Computed densities of states near the Fermi level for selected crystals that contain carbon

For this exercise, the densities of states near the Fermi level of 8 crystals that contain carbon were calculated with LDA, using FLEUR, and collected in the table below. The structures used here had first been relaxed with a different method, PBEsol. The column for mean atomic mass did not come from the calculations. It was worked out from the formula.

| crystal | DOS within 0.2 eV of the Fermi level (states/eV per atom) | mean atomic mass (u) |
|---|---|---|
| WC (WC type) | 0.149 | 98 |
| Hf4CN3 (Cmmm) | 0.246 | 96 |
| HfTaC2 (P4/mmm) | 0.272 | 96 |
| VW2CN2 (P3m1) | 0.346 | 76 |
| Nb2AlC (P6_3/mmc) | 0.399 | 56 |
| ZrMoCN (P3m1) | 0.687 | 53 |
| Nb2V2WC5 (R-3m) | 0.517 | 53 |
| TiNbAlC (R3m) | 0.299 | 45 |

At one end of the range stood ZrMoCN, with a density of states near the Fermi level of 0.687 states/eV per atom, the highest density of states near the Fermi level in the table. At the other end stood WC, with 0.149 states/eV per atom. Crystals with a higher mean atomic mass mostly had a lower density of states near the Fermi level, though the tendency was not strict. Comparing Nb2AlC with TiNbAlC gave a counterexample. The mean atomic mass of Nb2AlC, 56 u, was higher than that of TiNbAlC, 45 u, whereas its density of states near the Fermi level, 0.399 states/eV per atom, was higher than the 0.299 states/eV per atom found for TiNbAlC.